The table we put together listed the ionisation energy and mean nearest-neighbour distance of 10 single layers, all calculated with LAK in VASP.

| crystal | ionisation energy (eV) | mean nearest-neighbour distance (Å) |
|---|---|---|
| LiBiCl4 | 7.9 | 2.6587 |
| CoBr2 | 6.9 | 2.6253 |
| GaTe | 5.5 | 2.6185 |
| MoSe2 | 5.6 | 2.5554 |
| GaSe | 6.0 | 2.4957 |
| WS2 | 5.9 | 2.4250 |
| SiP | 6.1 | 2.2660 |
| GaP | 5.6 | 2.2646 |
| BSb | 4.4 | 2.1636 |
| B2SbN | 4.6 | 1.6615 |

When we lined up ionisation energy against mean nearest-neighbour distance, the crystals with a higher ionisation energy mostly had a larger mean nearest-neighbour distance too, though not in every case. Take SiP and GaTe. SiP had a higher ionisation energy (6.1 eV vs. 5.5 eV) but a smaller mean nearest-neighbour distance (2.2660 Å vs. 2.6185 Å), which went against the trend. For mean nearest-neighbour distance, the range ran from 1.6615 Å for B2SbN up to 2.6587 Å for LiBiCl4.